For 11 crystals of space group C222 that contain silicon, the bulk modulus, maximum zone-centre phonon frequency without LO shift, formation energy and volume per atom were calculated with PET-OMat-S, using UPET 0.3.1, and are listed in the table.

```
crystal      bulk modulus (GPa)  max. phonon at Γ, no LO shift (cm⁻¹)  formation energy (eV/atom)  volume per atom (Å³)
Zr2CrSi6                    131                                406.42                      −0.373                15.085
Hf2TiSi6                    132                                359.13                      −0.450                15.624
ZrHf2TaSi8                  140                                376.67                      −0.481                15.935
HfTa2Si4Ge2                 160                                380.60                      −0.393                15.733
ZrTaV2Si8                   160                                449.43                      −0.434                14.299
Ta2NbSi2Ge4                 160                                363.25                      −0.326                15.879
HfNb2Si6                    160                                381.51                      −0.506                15.223
TiNb2Si6                    161                                390.19                      −0.539                14.603
Cr3Si4As2                   166                                424.07                      −0.016                12.956
Ta2VSi6                     180                                420.20                      −0.458                14.118
TaW2Si6                     203                                420.85                      −0.328                13.969
```

In most cases, a crystal whose volume per atom is larger has a lower bulk modulus. One exception is Ta2NbSi2Ge4. Its volume per atom of 15.879 Å³ is larger than the 15.085 Å³ of Zr2CrSi6, but its bulk modulus, 160 GPa, is higher than that of Zr2CrSi6, 131 GPa. At 203 GPa, the bulk modulus of TaW2Si6 is the highest in the set. At the other end is Zr2CrSi6, with 131 GPa. The mean bulk modulus is 144 GPa among the 3 crystals that contain zirconium and 165 GPa among those that do not.